This brief covers 12 films with (100) faces that contain arsenic. Their mean nearest-neighbour distance, surface energy, electron affinity and ionisation energy, as listed in the table, were calculated with PBEsol in VASP 6.6.1.

| crystal | crystal structure | film | mean nearest-neighbour distance (Å) | surface energy (J/m²) | electron affinity (eV) | ionisation energy (eV) |
|---|---|---|---|---|---|---|
| In3SbAsP(100) | Imm2 | 10.9 Å | 2.6178 | 0.5 | 4.17 | 4.7 |
| In5As4P(100) | I-4m2 | 6.4 Å | 2.6048 | 0.6 | 4.59 | 4.9 |
| Ga3AsP2(100) | I-4m2 | 7.8 Å | 2.3508 | 0.8 | 4.18 | 5.2 |
| GaIn2As3(100) | I-4m2 | 6.3 Å | 2.5516 | 0.6 | 4.67 | 4.9 |
| Ga5Sb4As(100) | I-4 | 19.0 Å | 2.5807 | 0.7 | 4.12 | 4.7 |
| Al3In2As5(100) | Imm2 | 6.2 Å | 2.4893 | 0.7 | 4.87 | 5.2 |
| AlGa4As4P(100) | I-4m2 | 8.0 Å | 2.4075 | 0.7 | 4.15 | 5.1 |
| Ga3AsN2(100) | Imm2 | 5.1 Å | 1.9893 | 1.0 | 4.29 | 5.2 |
| AlGa2In2As5(100) | Imm2 | 6.2 Å | 2.5016 | 0.7 | 4.87 | 4.9 |
| Al2Ga3As2P3(100) | Imm2 | 3.9 Å | 2.3167 | 0.7 | 3.77 | 5.5 |
| Al5As3P2(100) | I-4m2 | 7.9 Å | 2.3828 | 0.9 | 4.40 | 5.5 |
| In5Sb2As3(100) | I-4m2 | 8.9 Å | 2.6814 | 0.5 | 4.02 | 4.6 |

Comparing electron affinity with ionisation energy across the table reveals no clear trend.